# Crystals that contain carbon and their elastic constant C33 and mean nearest-neighbour distance

The following table collects calculated values of the elastic constant C33 and mean nearest-neighbour distance for 8 crystals that contain carbon. Each value was obtained with revPBE, as implemented in SIESTA.

| crystal | C33 (GPa) | mean nearest-neighbour distance (Å) |
|---|---|---|
| ZrTiC2 (P4/mmm) | 463 | 2.2764 |
| Ge3C (P-4m2) | 155 | 2.2214 |
| TiNbC2 (P4/mmm) | 604 | 2.2113 |
| TiTaC2 (P4/mmm) | 628 | 2.2111 |
| TiWC2 (P4/mmm) | 729 | 2.1710 |
| SiC (P6_3mc) | 532 | 1.9047 |
| SiC (wurtzite) | 537 | 1.9024 |
| SnCO4 (I-4) | 48 | 1.5177 |

The elastic constant C33 ranges from 48 GPa for SnCO4 to 729 GPa for TiWC2. The elastic constant C33 does not follow the mean nearest-neighbour distance in any evident way. A mean elastic constant C33 of 606 GPa is found for the 4 crystals that contain titanium. The rest of the table gives a mean of 318 GPa.